Table of minimum direct gap and mean nearest-neighbour distance for crystals that contain magnesium

In the table I have put together the minimum direct gap and mean nearest-neighbour distance of 7 crystals that contain magnesium. I calculated every value myself in SIESTA at the WC level.

| crystal | structure | minimum direct gap (eV) | mean nearest-neighbour distance (Å) |
|---|---|---|---|
| MgCd5S6 | Cm | 1.5 | 2.50 |
| MgZn2Se3 | Imm2 | 1.7 | 2.48 |
| MgCdTe2 | P3m1 | 1.3 | 2.81 |
| MgZn2O3 | I-4m2 | 1.5 | 1.98 |
| MgO | R-3m | 3.9 | 2.12 |
| MgH2 | rutile | 4.4 | 1.93 |
| Mg3BeO4 | I-42m | 3.7 | 1.81 |

When I compared the mean nearest-neighbour distance with the minimum direct gap, a larger mean nearest-neighbour distance was most of the time linked to a smaller minimum direct gap. For MgZn2Se3 and MgZn2O3, the relation is reversed. The mean nearest-neighbour distance of MgZn2Se3 is larger (2.48 Å against 1.98 Å), but its minimum direct gap is larger (1.7 eV against 1.5 eV). The minimum direct gap ranges from 1.3 eV for MgCdTe2 to 4.4 eV for MgH2.